**Calculated volumes per atom for crystals that contain gallium**

Using VASP 6.6.1 with PBEsol, we calculated the volumes per atom for 8 crystals that contain gallium. The table shows what came out. We list the mean atomic mass for reference. It is worked out from the formula, not from the calculations.

\begin{tabular}{lrr}
\hline
crystal & mean atomic mass (u) & volume per atom (Å³) \\
\hline
GaIn3N4 (R3m) & 59 & 14.47 \\
Ga2Cu2Se3S (I4/mmm) & 67 & 17.21 \\
AlGa7Sb2As6 (Pm) & 76 & 24.19 \\
GaIn3As2P2 (Pm) & 78 & 25.40 \\
Al2GaIn3As6 (P3m1) & 76 & 25.50 \\
AlGa3Sb2As2 (Cmm2) & 79 & 25.70 \\
Ga2In6SbAs7 (Amm2) & 92 & 27.55 \\
GaAgHg2Te4 (I-42m) & 136 & 32.15 \\
\hline
\end{tabular}

- GaAgHg2Te4 has the largest volume per atom here, 32.15 Å³, while GaIn3N4 has the smallest volume per atom, 14.47 Å³.
- The volume per atom and the mean atomic mass mostly rise together here.
- Not every pair fits. Al2GaIn3As6 has a volume per atom of 25.50 Å³ and GaIn3As2P2 one of 25.40 Å³, so the volume per atom of Al2GaIn3As6 is larger, but the mean atomic mass of Al2GaIn3As6 is lower: 76 u, compared with 78 u for GaIn3As2P2.